### Computed mean nearest-neighbour distance and formation energy across crystals of four elements

The following values of mean nearest-neighbour distance and formation energy were calculated for 11 crystals of four elements with PBE+D3(BJ), using VASP 6.6.1. No calculation is involved in the mean atomic mass, which is determined by the formula.

```
crystal              mean nearest-neighbour distance (Å)  formation energy (eV/atom)  mean atomic mass (u)
Nb2PbAs2O9 (I4/mmm)                                 2.03                      -1.813                    49
NbReMo2S8 (P3m1)                                    2.41                      -0.887                    61
ZnIn2Ag2S5 (P3m1)                                   2.42                      -0.333                    67
ZrWSeS3 (P3m1)                                      2.52                      -1.018                    75
ZrTaW2Se8 (Pmm2)                                    2.57                      -0.721                   106
NbW3Te2Se6 (P3m1)                                   2.58                      -0.487                   114
Hf5Te2Se2S6 (Cm)                                    2.59                      -1.433                   100
NbPtTe2Se2 (P2/m)                                   2.62                      -0.332                   117
CdHgAsBr (P3m1)                                     2.66                      -0.241                   117
Sn2Te2SeS (P2/m)                                    2.78                      -0.247                   101
Bi4Sb4TeSe11 (Pm)                                   2.87                      -0.325                   116
```

Where the mean nearest-neighbour distance is larger, the formation energy is usually higher as well. The tendency does not hold for Hf5Te2Se2S6 and ZnIn2Ag2S5. Although Hf5Te2Se2S6 has the larger mean nearest-neighbour distance, 2.59 Å compared with 2.42 Å, its formation energy of -1.433 eV/atom is lower than the -0.333 eV/atom of ZnIn2Ag2S5. Hf5Te2Se2S6 and NbPtTe2Se2 have nearly the same mean nearest-neighbour distance (2.59 Å and 2.62 Å), but their formation energy differs clearly: -1.433 eV/atom against -0.332 eV/atom.

Calculations of this kind say nothing about whether each of these crystals can be prepared. Several are hypothetical.